The table below lists the band gap and mean nearest-neighbour distance of 8 crystals of space group P2 that contain oxygen, as calculated with PBEsol in VASP.

\begin{tabular}{lrr}
\hline
crystal & band gap (eV) & mean nearest-neighbour distance (Å) \\
\hline
HfSi2GeO8 & 3.67 & 1.8191 \\
TaVAl2O8 & 1.70 & 1.8451 \\
Hf2TiRuO8 & 0.00 & 1.9580 \\
HfTi2NbO8 & 0.00 & 1.9644 \\
NdYTa2O8 & 0.56 & 1.9874 \\
HfNbVMoO8 & 0.00 & 1.9830 \\
HfTiV2O8 & 0.00 & 1.9171 \\
HfSiO4 & 4.73 & 1.7091 \\
\hline
\end{tabular}

The mean band gap is 0.00 eV among the 3 crystals that contain titanium and 2.13 eV among those that do not. In general, the mean nearest-neighbour distance decreases as the band gap increases, although the correspondence is not strict. One departure concerns NdYTa2O8 and Hf2TiRuO8. With a band gap of 0.56 eV, NdYTa2O8 exceeds Hf2TiRuO8 (0.00 eV), while its mean nearest-neighbour distance, at 1.9874 Å, is larger than that of Hf2TiRuO8, at 1.9580 Å. A calculation of this type says nothing about whether a given crystal can be made, and some of those listed here exist only on paper.